# Crystals that contain lead, calculated density, shear modulus and maximum zone-centre phonon frequency without LO shift

Each row gives density, shear modulus and maximum zone-centre phonon frequency without LO shift for one of 13 crystals that contain lead. The numbers were calculated with PBEsol, using VASP 6.6.1.

```
crystal    structure  density (g/cm³)  shear modulus (GPa)  max. phonon at Γ, no LO shift (cm⁻¹)
TaAlPb2O6     P4/mmm            9.804               109.95                                   736
SiGe2PbO8       Cmmm            6.991               107.72                                   804
BaSn2PbO6     P4/mmm            8.136                89.89                                   717
SrZr2PbO6       Cmmm            6.858                88.30                                   757
Ba2SnPbO6      Fm-3m            7.784                79.38                                   707
MgPbO3           R3c            7.669                68.23                                   563
PbSb2O6        P-31m            6.866                45.91                                   640
Si5Sn2Pb        Cmm2            4.790                33.74                                   416
Pb5TeSe4        R-3m            8.370                29.55                                   145
Pb3TeSeS        P3m1            8.202                29.50                                   189
MgPbTeSe        Pmm2            6.235                21.89                                   223
HgPbSe2       P4/mmm            9.167                21.67                                   127
CdPbTe2       Pmn2_1            7.690                10.85                                   120
```

SiGe2PbO8 has the highest maximum zone-centre phonon frequency without LO shift here (804 cm⁻¹). CdPbTe2 has the lowest (120 cm⁻¹). On the whole, the maximum zone-centre phonon frequency without LO shift is higher in crystals whose shear modulus is higher. Pb5TeSe4 breaks the pattern when set beside MgPbTeSe. Its shear modulus is higher (29.55 GPa against 21.89 GPa). Its maximum zone-centre phonon frequency without LO shift, however, is lower (145 cm⁻¹ against 223 cm⁻¹).